Computed formation energy and net spin moment per atom of selected crystals that contain oxygen

Values of formation energy and net spin moment per atom were computed with PBEsol in GPAW for 9 crystals that contain oxygen. They are listed below.

```
crystal,formation energy (eV/atom),net moment per atom (μB)
RuBiO3 (cubic perovskite),-0.77,0.173
VIr3O6 (R3),-0.83,0.200
MnCrCdO4 (C2/c),-1.60,0.000
ScFeBi2O6 (R3),-1.81,0.500
CaMnZnO4 (I4mm),-1.84,0.000
Sr2RuSnO6 (P4/mcc),-2.05,0.197
CaY2FeO6 (R-3),-2.74,0.200
Hf2NbVO8 (Pmm2),-2.94,0.161
Zr2HfVO8 (Amm2),-3.13,0.083
```

No clear relation between the net spin moment per atom and the formation energy can be seen in this table. For VIr3O6 and Sr2RuSnO6, the net spin moment per atom is nearly the same (0.200 μB, 0.197 μB), whereas the formation energy is -0.83 eV/atom for VIr3O6 and -2.05 eV/atom for Sr2RuSnO6.

Not all of these crystals are necessarily possible to make, and this is not shown by calculations of this kind. Some exist only on paper.